Crystals of the Cu3Au type compared by Young's modulus, mean nearest-neighbour distance and Debye temperature

Below you'll find Young's modulus, mean nearest-neighbour distance and Debye temperature for 11 crystals of the Cu3Au type. These are calculated values (r2SCAN, run in VASP).

\begin{tabular}{lrrr}
\hline
crystal & Young's modulus (GPa) & mean nearest-neighbour distance (Å) & elastic Debye temperature (K) \\
\hline
La3Pb & 54.26 & 3.5943 & 169.5 \\
LaGa3 & 91.29 & 3.1454 & 277.9 \\
CuAg3 & 109.40 & 2.8249 & 267.0 \\
Pd3Pt & 135.59 & 2.7702 & 252.5 \\
Cu3Au & 147.83 & 2.6436 & 299.7 \\
ZrAl3 & 183.10 & 2.8867 & 540.2 \\
AgPt3 & 185.02 & 2.8087 & 257.6 \\
Ni3Au & 191.14 & 2.5907 & 344.7 \\
AuRh3 & 233.20 & 2.7482 & 336.9 \\
MnPt3 & 253.63 & 2.7657 & 315.0 \\
Mn3Fe & 389.56 & 2.4431 & 628.9 \\
\hline
\end{tabular}

La3Pb has the largest mean nearest-neighbour distance in the table (3.5943 Å), and Mn3Fe has the smallest mean nearest-neighbour distance (2.4431 Å). Crystals with a larger mean nearest-neighbour distance mostly have a lower Young's modulus, though not in every case. One exception is ZrAl3 compared with Pd3Pt: the mean nearest-neighbour distance of ZrAl3 is larger (2.8867 Å against 2.7702 Å), but its Young's modulus is higher, at 183.10 GPa against 135.59 GPa.